# Mean nearest-neighbour distance and bulk modulus of crystals that contain molybdenum

We use UPET 0.3.1 with PET-OMat-S to calculate the mean nearest-neighbour distance and bulk modulus of 10 crystals that contain molybdenum. The table shows the results. Unlike the other columns, the mean atomic mass is not a calculated result but follows from the formula.

```
crystal                mean atomic mass (u)  mean nearest-neighbour distance (Å)  bulk modulus (GPa)
BaCaWMoO8 (I-4)                       48.77                                1.942                  61
TiV2MoN4 (P3m1)                       37.72                                2.093                 315
Nb2CrMoN2 (P4mm)                      60.30                                2.124                 273
Zr2TiMoN2 (Amm2)                      59.05                                2.134                 198
Zr3Mo2N5 (R-3m)                       53.56                                2.227                 256
NiMoSi (half-Heusler)                 60.91                                2.419                 161
Co3Mo (Cu3Au type)                    68.19                                2.532                 239
TaNbMoSi6 (P222_1)                    59.81                                2.562                 188
TiMoSi2 (Pmm2)                        50.00                                2.616                 168
MoSi (CsCl type)                      62.02                                2.637                 194
```

In this table, the mean nearest-neighbour distance and the bulk modulus show no clear relation. For the bulk modulus, we find a mean of 260 GPa among the 4 crystals that contain nitrogen and a mean of 168 GPa among the others.